We ran PBEsol calculations in VASP for 8 crystals that contain titanium and report their bulk modulus, elastic constant C44 and mean nearest-neighbour distance in the following table.

```
crystal,structure,bulk modulus (GPa),C44 (GPa),mean nearest-neighbour distance (Å)
TiNbC,R3m,183.4,10.7,2.1196
TiMoCN,P4/mmm,323.7,158.4,2.1290
TiAg4S4,I-42m,57.3,6.2,2.3977
TiAlRu2,P4/mmm,227.8,84.8,2.6045
Ti3Cu2W,P4/mmm,154.6,72.1,2.6507
K4TiSe4,P-43m,17.8,7.0,2.7819
Ti2Ta3,I4/mmm,161.9,33.0,2.8010
HfTiAg,I4mm,125.1,77.2,2.8463
```

The highest bulk modulus belongs to TiMoCN, at 323.7 GPa. The lowest belongs to K4TiSe4, at 17.8 GPa. As a rule, the elastic constant C44 tends to be higher where the bulk modulus is higher. Against the tendency, the elastic constant C44 of TiNbC is lower than that of HfTiAg (10.7 GPa against 77.2 GPa), even though TiNbC has the higher bulk modulus (183.4 GPa against 125.1 GPa).